For each of 6 crystals of space group R-3c that contain bromine, the band gap, lattice parameter c and volume per atom were calculated with r2SCAN using VASP and are given in the table below.

| crystal | band gap (eV) | c (Å) | volume per atom (Å³) |
|---|---|---|---|
| K6Br4O | 2.18 | 15.8158 | 32.461 |
| Rb6Br4O | 1.99 | 16.6071 | 37.275 |
| NiBr3 | 0.00 | 16.6977 | 23.411 |
| Cs6Br4O | 2.27 | 17.5390 | 43.625 |
| InBr3 | 1.54 | 18.3340 | 29.763 |
| TlPbBr3 | 2.74 | 19.2256 | 37.960 |

Sorting by volume per atom shows a tendency: a larger volume per atom is usually paired with a larger band gap. Compare Rb6Br4O and K6Br4O. The volume per atom is 37.275 Å³ for Rb6Br4O and 32.461 Å³ for K6Br4O, and the band gap is 1.99 eV for Rb6Br4O and 2.18 eV for K6Br4O. The crystal with the larger volume per atom thus has the smaller band gap, against the tendency. The band gap is largest for TlPbBr3, at 2.74 eV, and smallest for NiBr3, at 0.00 eV.